This table gives volume per atom and band gap for 15 crystals that contain yttrium. The values are not measured. They were calculated with PBE, using Quantum ESPRESSO.

```
crystal,structure,volume per atom (Å³),band gap (eV)
Y2AlCo2As,P4mm,18.48,0.00
Y2Be3As4,P-6m2,21.95,0.00
YRh3B,Pm-3m,14.83,0.00
La3YN,Pm-3m,28.66,0.00
LaYS2,P4/mmm,23.42,0.00
Y4PS3,Pm-3m,21.50,0.00
Y3Sc2AlN6,P3m1,12.60,0.21
Y3Sc2GaN6,P3m1,12.80,0.38
YScAlInN4,Pmm2,12.23,1.39
YGaPbO4,I4mm,13.65,1.64
YGaInN3,Cc,15.03,1.64
YHO,P4/nmm,12.63,2.07
YH2F,P4/mmm,19.80,2.56
Y2Ti2O7,Fd-3m,11.92,2.81
LuYAl2O6,I-42m,10.08,3.88
```

Crystals with a larger volume per atom mostly have a smaller band gap. This is a tendency, not a strict rule. Compare YH2F and Y3Sc2AlN6. YH2F has the larger volume per atom, 19.80 Å³ against 12.60 Å³. Its band gap, however, is larger: 2.56 eV against 0.21 eV.

Although YRh3B and YGaInN3 are almost equal in volume per atom (14.83 Å³, 15.03 Å³), they differ clearly in band gap (0.00 eV, 1.64 eV). Averaged over the 4 crystals that contain oxygen, the volume per atom is 12.07 Å³. Averaged over the rest, it is 18.30 Å³.

Volumes calculated with PBE are usually slightly larger than measured ones. The densities are therefore slightly too low.